### Table of elastic constant C33, formation energy, elastic constant C11 and shear modulus for crystals of space group P4mm

The table lists the elastic constant C33, formation energy, elastic constant C11 and shear modulus of 11 crystals of space group P4mm, calculated with MACE-MPA-0 in MACE.

| crystal | C33 (GPa) | formation energy (eV/atom) | C11 (GPa) | shear modulus (GPa) |
|---|---|---|---|---|
| Co3Au3Ru2 | 202.86 | 0.3069 | 220.3 | 52.50 |
| Zn3FeNi3Ge | 152.22 | −0.0959 | 158.6 | 42.15 |
| Mn5Co3NiPt | 235.87 | −0.1168 | 230.8 | 82.65 |
| TiNbVCo9 | 290.70 | −0.1984 | 302.5 | 103.90 |
| VWSi2Ge2 | 342.03 | −0.2037 | 309.5 | 123.42 |
| Al9AgIrRu | 176.12 | −0.2607 | 175.8 | 26.06 |
| TiTaNbNi9 | 258.14 | −0.2675 | 280.1 | 72.61 |
| CoPtRu2Si8 | 216.23 | −0.3840 | 185.9 | 32.26 |
| Hf3CrC2N2 | 488.60 | −1.0933 | 451.6 | 142.59 |
| Mg2ZnCdO4 | 103.79 | −1.9921 | 267.8 | 47.79 |
| Th2PIO2 | 24.38 | −2.5884 | 155.5 | 34.23 |

As a rule, the elastic constant C11 is higher where the shear modulus is higher, with some exceptions. One exception is Zn3FeNi3Ge. It has a higher shear modulus than CoPtRu2Si8, 42.15 GPa against 32.26 GPa, but a lower elastic constant C11, 158.6 GPa against 185.9 GPa. Th2PIO2 and Al9AgIrRu form a further exception: Th2PIO2 has the higher shear modulus (34.23 GPa against 26.06 GPa), yet its elastic constant C11 is lower than that of Al9AgIrRu (155.5 GPa against 175.8 GPa). The 3 crystals that contain ruthenium have a mean shear modulus of 36.94 GPa. The others average 81.17 GPa. The shear modulus ranges from 26.06 GPa for Al9AgIrRu to 142.59 GPa for Hf3CrC2N2.